## Computed work function and mean nearest-neighbour distance of films that contain aluminium

We calculated the work function and mean nearest-neighbour distance of 18 films that contain aluminium with PBEsol. The runs were done in VASP 6.6.1. The table below collects the results.

| crystal | crystal structure | film | work function (eV) | mean nearest-neighbour distance (Å) |
|---|---|---|---|---|
| AlIn2Ni2(0001) | – | 11 Å, Al at the surface | 4.4 | 2.51 |
| TiAl(11-20) | WC type | 8.5 Å | 3.4 | 2.71 |
| MnAlGe(001) | P4/nmm | 11.7 Å | 4.6 | 2.55 |
| Ti3AlGaSn(100) | – | 8 Å, Sn at the surface | 4.1 | 2.75 |
| AlFe3Co2(110) | P4/mmm | 5.9 Å | 4.8 | 2.39 |
| Al4Cu(001) | Immm | 14.0 Å | 4.0 | 2.70 |
| SrAl4(100) | I4/mmm | 6.6 Å | 3.9 | 2.80 |
| Al2SbP(11-20) | R3m | 6.2 Å | 5.1 | 2.43 |
| TiAl2(001) | Cmcm | 5.6 Å | 4.2 | 2.71 |
| AlNi(110) | CsCl type | 10.1 Å | 4.9 | 2.44 |
| AlPt3(101) | I4/mcm | 6.7 Å | 5.2 | 2.64 |
| AlSnBrN2(100) | – | 7 Å, Br at the surface | 5.3 | 2.00 |
| LaYAl4Ge4(11-20) | – | 8 Å, Y at the surface | 3.9 | 2.63 |
| MgAl2(10-11) | P-3m1 | 5.1 Å | 4.0 | 2.74 |
| ScAlCdAg(110) | F-43m | 4.7 Å | 4.1 | 2.86 |
| Al4NiHg(11-20) | R-3m | 4.1 Å | 4.3 | 2.43 |
| TiAlRu2(110) | Heusler | 6.4 Å | 4.7 | 2.53 |
| Al2Cu(100) | I4/mcm | 9.0 Å | 4.2 | 2.47 |

Crystals with a larger mean nearest-neighbour distance tend to have a smaller work function. The trend is not strict. AlPt3(101) and Al4NiHg(11-20) form an exception. AlPt3(101) leads in mean nearest-neighbour distance, with 2.64 Å against 2.43 Å. Its work function is larger nonetheless, with 5.2 eV against 4.3 eV. The trend likewise fails for ScAlCdAg(110) and TiAl(11-20). With 2.86 Å against 2.71 Å, ScAlCdAg(110) has the larger mean nearest-neighbour distance. The work function of ScAlCdAg(110) (4.1 eV) is still larger than that of TiAl(11-20) (3.4 eV). Among these crystals, the mean nearest-neighbour distance is largest for ScAlCdAg(110) (2.86 Å). It is smallest for AlSnBrN2(100) (2.00 Å).